### Computed values of mean nearest-neighbour distance and work function for films with (100) faces

Calculations with PBEsol, run in the unnamed code, provide the mean nearest-neighbour distance and work function of the 11 films with (100) faces listed below.

```json
[
  {"crystal": "VIr3(100)", "crystal structure": "I4/mmm", "film": "3.8 Å", "mean nearest-neighbour distance (Å)": 2.4412, "work function (eV)": 5.1},
  {"crystal": "PdPtGe2(100)", "crystal structure": "Pmn2_1", "film": "3.7 Å", "mean nearest-neighbour distance (Å)": 2.5128, "work function (eV)": 4.9},
  {"crystal": "InPb4Te5(100)", "crystal structure": "I4/mmm", "film": "4.5 Å", "mean nearest-neighbour distance (Å)": 2.9948, "work function (eV)": 4.1},
  {"crystal": "ThNiCuGe2(100)", "crystal structure": "–", "film": "8 Å, Ni at the surface", "mean nearest-neighbour distance (Å)": 2.4787, "work function (eV)": 4.1},
  {"crystal": "HfTi2Si3(100)", "crystal structure": "–", "film": "11 Å, Hf at the surface", "mean nearest-neighbour distance (Å)": 2.6532, "work function (eV)": 3.6},
  {"crystal": "NbWO4(100)", "crystal structure": "Cmmm", "film": "10.5 Å", "mean nearest-neighbour distance (Å)": 1.9546, "work function (eV)": 4.6},
  {"crystal": "Ta2Ni3(100)", "crystal structure": "P4/nmm", "film": "6.3 Å", "mean nearest-neighbour distance (Å)": 2.4670, "work function (eV)": 4.3},
  {"crystal": "ThCuAgGe2(100)", "crystal structure": "–", "film": "8 Å, Ag at the surface", "mean nearest-neighbour distance (Å)": 2.5845, "work function (eV)": 4.4},
  {"crystal": "FeSe2(100)", "crystal structure": "Pnnm", "film": "21.2 Å", "mean nearest-neighbour distance (Å)": 2.2955, "work function (eV)": 5.0},
  {"crystal": "InNiAg(100)", "crystal structure": "I4mm", "film": "4.7 Å", "mean nearest-neighbour distance (Å)": 2.6021, "work function (eV)": 4.4},
  {"crystal": "SrCu2Sb2(100)", "crystal structure": "P4/nmm", "film": "6.8 Å", "mean nearest-neighbour distance (Å)": 2.7245, "work function (eV)": 4.1}
]
```

The extremes of the work function in this set are VIr3(100), at 5.1 eV, and HfTi2Si3(100), at 3.6 eV, the former being the largest and the latter the smallest. As a rule, those crystals whose work function is larger have a mean nearest-neighbour distance that is smaller. An exception is InNiAg(100) compared with ThNiCuGe2(100). Its work function is larger: 4.4 eV versus 4.1 eV. Its mean nearest-neighbour distance is larger: 2.6021 Å versus 2.4787 Å.